# Computed effective hole mass and volume per atom for a set of crystals of three elements

The table below lists the effective hole mass and volume per atom of 10 crystals of three elements. All values were calculated with LDA in GPAW 26.7.0.

| crystal | structure | hole mass (mₑ) | volume per atom (Å³) |
|---|---|---|---|
| LiScO2 | P4_12_12 | 4.308 | 12.321 |
| TaAgO3 | R-3c | 1.602 | 11.578 |
| Li2PtH4 | I4/mmm | 1.007 | 8.816 |
| Ga2CdS4 | spinel | 0.644 | 19.399 |
| B4P3N | Cm | 0.355 | 9.904 |
| SrLiP | P-62m | 0.280 | 21.107 |
| Ga2CdSe4 | I-4 | 0.247 | 24.359 |
| GaB3As4 | P-43m | 0.206 | 15.398 |
| Ga2HgSe4 | I-4 | 0.194 | 24.461 |
| Al3GaSb4 | P-43m | 0.142 | 28.168 |

The volume per atom and the effective hole mass mostly move in opposite directions. A crystal with a larger volume per atom usually has a smaller effective hole mass. Comparing LiScO2 with Li2PtH4 shows an exception. The volume per atom of LiScO2 is larger (12.321 Å³ against 8.816 Å³), while its effective hole mass is larger (4.308 mₑ against 1.007 mₑ). Of the crystals in the table, LiScO2 has the largest effective hole mass, at 4.308 mₑ, and Al3GaSb4 has the smallest, at 0.142 mₑ.